Here we look at 15 crystals that contain zirconium. Their elastic constant C12, elastic constant C13, elastic constant C33 and maximum zone-centre phonon frequency without LO shift were calculated with SevenNet-l3i5, using SevenNet 0.13.0, and are collected in the table.

```
crystal              C12 (GPa)  C13 (GPa)  C33 (GPa)  max. phonon at Γ, no LO shift (cm⁻¹)
Zr10AlCd6Sn (P-31m)      97.85         63      160.8                                   242
Zr3Al3Ag2Pd (P-62m)     103.96        100      141.1                                   334
SrZrNi4Si4 (P4mm)        61.55         88      119.6                                   405
ZrWN2 (P-3m1)           283.11        220      544.8                                   529
ZrTiNb2N4 (P4mm)        259.36        150      269.1                                   622
Zr2NO (R-3m)            163.36        180      308.9                                   556
ZrHfFe2Si2 (P-62m)      142.31        166      203.2                                   383
Zr4Ti4CdAg3 (I4mm)       69.81         96      156.0                                   213
ZrHfVN3 (P3m1)          177.83        163      314.1                                   562
ZrHfTiN3 (P3m1)         167.41        190      407.1                                   551
Zr5AuSn3 (P6_3/mcm)      79.27         67      164.7                                   200
Zr4CuHg (P4/mmm)         77.91         92      105.3                                   170
ZrHf4CN4 (R3m)          174.05        183      393.8                                   602
Zr2CuPt (P4/mmm)        120.15        123      143.4                                   218
ZrHfNb2O8 (P422)        192.78        128      337.2                                   639
```

As a rule, the elastic constant C12 and the maximum zone-centre phonon frequency without LO shift rise together here, although the rule need not hold for every pair. Check ZrWN2 and ZrHf4CN4 for yourself. ZrWN2 has the higher elastic constant C12 (283.11 GPa, against 174.05 GPa for ZrHf4CN4), yet its maximum zone-centre phonon frequency without LO shift (529 cm⁻¹) is lower than that of ZrHf4CN4 (602 cm⁻¹). The trend also fails for Zr2CuPt and SrZrNi4Si4: Zr2CuPt has the higher elastic constant C12 of the two (120.15 GPa against 61.55 GPa), but its maximum zone-centre phonon frequency without LO shift is lower, 218 cm⁻¹ compared with 405 cm⁻¹ for SrZrNi4Si4. The maximum zone-centre phonon frequency without LO shift ranges from 170 cm⁻¹ for Zr4CuHg up to 639 cm⁻¹ for ZrHfNb2O8. If we separate the 6 crystals that contain nitrogen from the rest, the mean maximum zone-centre phonon frequency without LO shift is 570 cm⁻¹ for the first group and 312 cm⁻¹ for the second.